Calculated mean nearest-neighbour distance and band gap of crystals of three elements

I calculated the mean nearest-neighbour distance and band gap of 10 crystals of three elements with vdW-DF-cx, using SIESTA 5.4.2, and collected the results in the table below. The column with the mean atomic mass comes from the formulas, not from the calculations.

```
crystal           structure  mean nearest-neighbour distance (Å)  mean atomic mass (u)  band gap (eV)
Pb2TeSe              Pmn2_1                               3.0962                   155           0.50
W3MoTe8                  Pm                               2.7683                   139           0.00
Ni3Au3Sn2              Amm2                               2.6811                   126           0.00
In2CdS4                 I-4                               2.5060                    67           1.44
CaCd3F8               Pm-3m                               2.3363                    44           3.64
BaInH3     cubic perovskite                               2.3216                    51           0.00
CaZnF4                 Cmmm                               2.0811                    30           5.29
KBrO3                   R3m                               1.9545                    33           3.00
Cu3AgO2                R-3m                               1.8924                    55           0.65
TiSiO4               P2_1/c                               1.8139                    23           1.47
```

Of all the crystals here, Pb2TeSe has the largest mean nearest-neighbour distance (3.0962 Å) and TiSiO4 the smallest mean nearest-neighbour distance (1.8139 Å). I see a tendency for crystals with a larger mean nearest-neighbour distance to have a higher mean atomic mass too, with some exceptions. CaCd3F8 has a larger mean nearest-neighbour distance than Cu3AgO2 (2.3363 Å against 1.8924 Å), yet its mean atomic mass is lower (44 u against 55 u).